We calculated the lattice parameter c and volume per atom of 6 crystals of space group P3m1 that contain iodine with PBEsol+D3(BJ), using GPAW 26.7.0, and collected the results in the table.

| crystal | c (Å) | volume per atom (Å³) |
|---|---|---|
| Hg2PI | 7.49 | 30.0 |
| Ba2SbI | 8.97 | 48.0 |
| Sn2SbI | 8.91 | 35.8 |
| Ca2SbI | 7.95 | 35.9 |
| Cu2PI | 6.96 | 20.5 |
| Pb2SbI | 8.76 | 37.7 |

Where the lattice parameter c is larger, the volume per atom is usually larger too. Not every pair follows this. For Sn2SbI and Ca2SbI the lattice parameter c is 8.91 Å and 7.95 Å, and the volume per atom is 35.8 Å³ and 35.9 Å³, so Sn2SbI has the larger lattice parameter c but the smaller volume per atom. Among these crystals, Cu2PI has the smallest volume per atom (20.5 Å³) and Ba2SbI the largest (48.0 Å³).